## Films that contain molybdenum: computed density of states near the Fermi level, work function and surface energy

Using GPAW at the r2SCAN level, we obtain the density of states near the Fermi level, work function and surface energy of 12 films that contain molybdenum, listed in the table.

| crystal | crystal structure | film | DOS within 0.2 eV of the Fermi level (states/eV per atom) | work function (eV) | surface energy (J/m²) |
|---|---|---|---|---|---|
| Pt2Mo(001) | Immm | 4.1 Å | 1.730 | 5.7 | 2.6 |
| MoP(11-20) | WC type | 9.6 Å | 0.843 | 4.6 | 2.6 |
| Ti2MoSi6(001) | C222 | 6.5 Å | 0.795 | 3.6 | 2.0 |
| WMo2(110) | I4/mmm | 11.1 Å | 0.687 | 4.6 | 3.2 |
| ZrIr2MoSi2(100) | Pmn2_1 | 7.6 Å | 0.681 | 4.6 | 2.7 |
| Nb2Mo3(100) | C2/m | 19.4 Å | 0.622 | 3.6 | 2.8 |
| WMo(001) | Imma | 17.8 Å | 0.573 | 4.7 | 3.2 |
| W2MoSi4Ge2(010) | C2/m | 9.1 Å | 0.443 | 4.4 | 2.2 |
| WMo2C3(010) | Cm | 8.7 Å | 0.394 | 4.4 | 3.7 |
| Ta2MoCN2(010) | Amm2 | 13.6 Å | 0.392 | 4.5 | 3.6 |
| LiMoC2(11-20) | R-3m | 9.2 Å | 0.379 | 4.6 | 1.0 |
| TiMo2S4(010) | C2/m | 4.7 Å | 0.337 | 4.8 | 0.9 |

Comparing the density of states near the Fermi level with the surface energy, we see no consistent pattern.